Using CP2K at the PBE+D3(BJ) level, we computed the electron affinity, minimum direct gap and ionisation energy of 11 films that contain sulfur. The table collects these results. The structures used here were not relaxed with the same method: they had been relaxed with PBEsol beforehand.

```
crystal,crystal structure,film,electron affinity (eV),minimum direct gap (eV),ionisation energy (eV)
ZnSiCS(11-20),R3m,8.2 Å,3.9,0.946,4.73
CdPbS2(10-10),R-3m,5.8 Å,3.9,1.168,5.00
AlGaS3(010),Cm,7.2 Å,4.0,1.390,5.38
GaCu2BS4(100),I-4,10.2 Å,4.5,1.170,5.44
AgBi2S3Br(010),P2_1/m,6.0 Å,4.7,1.099,5.68
Zn2SeS(11-20),R3m,5.8 Å,3.6,2.254,5.81
CdZnS2(11-20),R3m,3.9 Å,3.6,2.443,6.05
LiGaS2(100),Pna2_1,9.8 Å,3.6,2.452,6.09
ZnS(11-20),wurtzite,11.3 Å,3.5,2.625,6.14
AgGaS2(110),I-42d,4.0 Å,3.7,2.767,6.31
Mg3Se2S(100),I-4m2,8.3 Å,3.4,2.890,6.33
```

No crystal in the table exceeds Mg3Se2S(100) in minimum direct gap (2.890 eV), and none falls below ZnSiCS(11-20) (0.946 eV). Compare the ionisation energy with the minimum direct gap: where one is higher, the other is usually larger too. Compare AgBi2S3Br(010) with AlGaS3(010). Although AgBi2S3Br(010) has the higher ionisation energy of the two (5.68 eV against 5.38 eV), its minimum direct gap of 1.099 eV is smaller than the 1.390 eV of AlGaS3(010).